### Cadmium-doped crystals, calculated distance to the site's neighbours, change in volume per atom, maximum atomic spin moment and substitution energy

The table below gives the distance to the site's neighbours, change in volume per atom, maximum atomic spin moment and substitution energy of 7 cadmium-doped crystals, which I calculated with PBE in GPAW 26.7.0.

| crystal | crystal structure | defect | mean distance to neighbours (Å) | change in volume (%) | max. spin moment of an atom (μB) | substitution energy (eV) |
|---|---|---|---|---|---|---|
| BPO4 | I-4 | Cd-doped, cell of 30 atoms | 2.12 | 15.6 | 0.05 | 5.40 |
| GaF3 | R-3c | Cd-doped, cell of 32 atoms | 2.14 | 3.0 | 0.16 | 4.72 |
| NaF | rock salt | Cd-doped, cell of 32 atoms | 2.49 | 3.6 | 0.24 | 3.75 |
| Li5CuCl6 | P3m1 | Cd-doped, cell of 36 atoms | 2.81 | 3.2 | 0.24 | 3.45 |
| Li2S | antifluorite | Cd-doped, cell of 48 atoms | 2.73 | 2.8 | 0.16 | 3.32 |
| Al3InO6 | R3 | Cd-doped, cell of 40 atoms | 2.26 | 0.3 | 0.07 | 2.89 |
| NaTiCu3Se4 | P-43m | Cd-doped, cell of 36 atoms | 2.71 | 0.0 | 0.14 | 2.30 |

- The substitution energy is highest for Cd-doped BPO4 and lowest for Cd-doped NaTiCu3Se4.
- Crystals with a larger change in volume per atom mostly have a higher substitution energy as well.
- Cd-doped NaF and Cd-doped GaF3 go against this: Cd-doped NaF has the larger change in volume per atom of the two (3.6 % against 3.0 %), yet its substitution energy is lower (3.75 eV against 4.72 eV).

All defects here are neutral. Their energies refer to atoms exchanged with the pure elements.